Crystals of space group P3m1 that contain carbon compared by formation energy and volume per atom

The table lists the formation energy and volume per atom of 12 crystals of space group P3m1 that contain carbon, calculated with PBEsol in VASP.

```
crystal     formation energy (eV/atom)  volume per atom (Å³)
Si3Sn3C2                         0.224                17.510
BaCd2SeC                        −0.039                23.147
Zr2HfSiC4                       −0.149                14.556
Sn7C                             0.480                29.780
TaSi7Ge4C4                       0.237                14.664
VW3CN3                          −0.514                 9.784
Si4Sn3C5                         0.821                14.679
Ti4Ge2SnC3                       0.105                16.265
Ta5Ge3PbC3                       0.231                17.710
HfTi4NbC6                       −0.883                10.487
HfNbW4C6                        −0.159                10.671
HfNbSi2C4                        0.054                12.564
```

A larger volume per atom tends to go with a higher formation energy. BaCd2SeC breaks the pattern relative to TaSi7Ge4C4. Its volume per atom is larger (23.147 Å³ against 14.664 Å³), and still its formation energy is lower (−0.039 eV/atom against 0.237 eV/atom).